For this entry we calculated the defect formation energy, maximum shift of a host atom and maximum gap near the Fermi level of 6 point defects in crystals that contain calcium, using r2SCAN+rVV10 as implemented in the unnamed plane-wave code.

```
crystal,crystal structure,defect,defect formation energy (eV),max. shift of a host atom (Å),max. gap near the Fermi level (eV)
CaC2,I4/mmm,"Ca vacancy, cell of 47 atoms",9.06,0.119,1.627
CaTi2PbO6,P4mm,"Ca-on-Ti antisite (site 2 of 2), cell of 40 atoms",7.45,0.259,2.258
CaHf2PbO6,Imm2,"O vacancy (site 1 of 3), cell of 39 atoms",6.55,0.323,2.017
Ca3SnO,Pm-3m,"Sn vacancy, cell of 34 atoms",4.74,0.065,0.642
CaSO4,Cmcm,"O vacancy (site 1 of 2), cell of 47 atoms",3.33,0.174,6.068
CaCl2O4,–,"Cl vacancy, sheet, cell of 27 atoms",0.99,0.673,1.570
```

The largest maximum gap near the Fermi level belongs to the O vacancy in CaSO4, with 6.068 eV, and the smallest maximum gap near the Fermi level to the Sn vacancy in Ca3SnO, with 0.642 eV. Knowing the maximum gap near the Fermi level of a crystal here does not tell you much about its maximum shift of a host atom.